Listed below are the substitution energy, distance to the site's neighbours and density of states near the Fermi level of 8 tantalum-doped crystals, as calculated with HSE06 in the unnamed code.

```
crystal    crystal structure                      defect  substitution energy (eV)  mean distance to neighbours (Å)  DOS within 0.4 eV of the Fermi level (states/eV per atom)
MoN                 P6_3/mmc  Ta-doped, cell of 32 atoms                    -2.129                            2.131                                                      0.285
Zr5Ge3              P6_3/mcm  Ta-doped, cell of 32 atoms                     1.373                            3.216                                                      0.417
NbRu3             Cu3Au type  Ta-doped, cell of 32 atoms                    -0.240                            2.721                                                      0.844
Hf4Co7Ge6              Im-3m  Ta-doped, cell of 34 atoms                     1.495                            2.747                                                      0.315
BaSi2              CdI2 type  Ta-doped, cell of 27 atoms                     3.157                            2.771                                                      0.308
Zr6In2Co               P-62m  Ta-doped, cell of 27 atoms                     0.805                            3.177                                                      0.816
Ba2Nb5O9              P4/mmm  Ta-doped, cell of 32 atoms                     0.027                            2.084                                                      0.118
Zr5Si3              P6_3/mcm  Ta-doped, cell of 32 atoms                     0.260                            2.765                                                      0.376
```

The substitution energy is highest for Ta-doped BaSi2 (3.157 eV) and lowest for Ta-doped MoN (-2.129 eV). In most cases, the substitution energy is higher where the distance to the site's neighbours is larger.

Counter to the trend, Ta-doped Zr5Ge3 shows a substitution energy of 1.373 eV, which is lower than the 3.157 eV found for Ta-doped BaSi2, even though Ta-doped Zr5Ge3 has the larger distance to the site's neighbours (3.216 Å against 2.771 Å). For Ta-doped BaSi2 and Ta-doped Zr5Si3, the distance to the site's neighbours is almost identical (2.771 Å against 2.765 Å), whereas the substitution energy differs clearly (3.157 eV against 0.260 eV).